Mean nearest-neighbour distance, density of states near the Fermi level, surface energy and work function for a set of films that contain oxygen

Listed here are 6 films that contain oxygen together with their mean nearest-neighbour distance, density of states near the Fermi level, surface energy and work function, each calculated with PW91 in SIESTA.

```
crystal         crystal structure    film  mean nearest-neighbour distance (Å)  DOS within 0.2 eV of the Fermi level (states/eV per atom)  surface energy (J/m²)  work function (eV)
Li2NiAuO4(100)              I-4m2   6.5 Å                                 2.00                                                      0.353                  0.433                4.81
CuO(101)                 P4_2/mmc   5.1 Å                                 1.87                                                      0.708                  0.707                5.75
LaCuSbO(100)               P4/nmm   8.2 Å                                 2.43                                                      0.369                  0.727                2.81
RuWO4(010)                   Cmmm   3.4 Å                                 1.95                                                      1.225                  0.814                5.70
MnO2(100)                  rutile  11.1 Å                                 1.87                                                      0.244                  1.028                6.79
OsO2(001)                  rutile   6.4 Å                                 1.89                                                      0.539                  2.110                3.95
```

Crystals with a larger mean nearest-neighbour distance tend to have a smaller work function. Comparing Li2NiAuO4(100) with OsO2(001) gives a counterexample. The mean nearest-neighbour distance is larger for Li2NiAuO4(100) (2.00 Å against 1.89 Å), while the work function is larger (4.81 eV against 3.95 eV). A similar mean nearest-neighbour distance does not imply a similar work function: CuO(101) (1.87 Å) and OsO2(001) (1.89 Å) have values of the work function of 5.75 eV and 3.95 eV.